Results for crystals that contain sulfur: band gap and volume per atom

This table collects calculated band gap and volume per atom for 10 crystals that contain sulfur, obtained with rMS-RPBEl in VASP.

```
crystal               band gap (eV)  volume per atom (Å³)
LiBS2 (I-42d)                 2.967                 15.10
LiAgB2S4 (I-4)                2.350                 15.75
AgBS2 (I-42d)                 2.254                 16.32
Al2Ag2SeS3 (C2)               2.089                 22.49
AlAgSeS (I2_12_12_1)          1.871                 23.33
Zr2HfTiS2O6 (C2)              1.476                 17.07
Zr2HfTiS6O2 (C2)              1.022                 22.96
Zr2HfTiS4O4 (C2)              0.799                 18.69
Zr2HfTiS8 (C222)              0.508                 23.87
SnS2 (Pbcn)                   0.000                 22.99
```

In this table, the band gap tends to fall as the volume per atom rises. The tendency does not hold for AlAgSeS and Zr2HfTiS4O4. With 23.33 Å³ against 18.69 Å³, AlAgSeS leads in volume per atom, while its band gap of 1.871 eV is larger than the 0.799 eV of Zr2HfTiS4O4. Another counterexample is found in Al2Ag2SeS3 and Zr2HfTiS2O6. With 22.49 Å³, Al2Ag2SeS3 has a larger volume per atom than Zr2HfTiS2O6 with 17.07 Å³, while its band gap (2.089 eV) is larger than that of Zr2HfTiS2O6 (1.476 eV). The largest volume per atom in the table belongs to Zr2HfTiS8 (23.87 Å³), the smallest to LiBS2 (15.10 Å³).